The mean nearest-neighbour distances below were calculated for 17 crystals that contain zirconium with PET-OMat-S, using UPET. Unlike the other columns, mean atomic mass is taken from the formula rather than calculated.

\begin{tabular}{lrrr}
\hline
crystal & structure & mean atomic mass (u) & mean nearest-neighbour distance (Å) \\
\hline
ZrHfTi2O8 & P422 & 41 & 1.9314 \\
ZrHf2SiO8 & Pmm2 & 50 & 1.9823 \\
Zr2HfGeO8 & P-4m2 & 47 & 2.0147 \\
Li2ZrF6 & P-31m & 24 & 2.0414 \\
ZrHf3O8 & Amm2 & 63 & 2.0635 \\
ZrCrCN & P3m1 & 42 & 2.1793 \\
ZrHf3O8 & Cmmm & 63 & 2.1965 \\
ZrHfN2 & Pmma & 74 & 2.2854 \\
ZrWSiN & R3m & 79 & 2.2920 \\
Sr2ZrHfN4 & C2/m & 63 & 2.3605 \\
Zr2CS & P6\_3/mmc & 57 & 2.4188 \\
Zr4Al2CN & P312 & 56 & 2.4622 \\
Zr4Co7Ge6 & Im-3m & 71 & 2.5234 \\
ZrHfSn2S8 & C222 & 64 & 2.5526 \\
ZrHfCo4 & F-43m & 84 & 2.5675 \\
ZrHf7Si8 & C2 & 98 & 2.5756 \\
ZrCo & CsCl type & 75 & 2.7654 \\
\hline
\end{tabular}

As mean nearest-neighbour distance rises, mean atomic mass mostly rises too. Compare Zr4Al2CN with ZrHfN2. With 2.4622 Å, Zr4Al2CN has the larger mean nearest-neighbour distance (against 2.2854 Å), yet its mean atomic mass of 56 u is lower than the 74 u of ZrHfN2.

Mean nearest-neighbour distance ranges from 1.9314 Å for ZrHfTi2O8 to 2.7654 Å for ZrCo. Mean nearest-neighbour distance barely separates Li2ZrF6 from ZrHf3O8 (Amm2) (2.0414 Å, 2.0635 Å). Mean atomic mass does: 24 u against 63 u.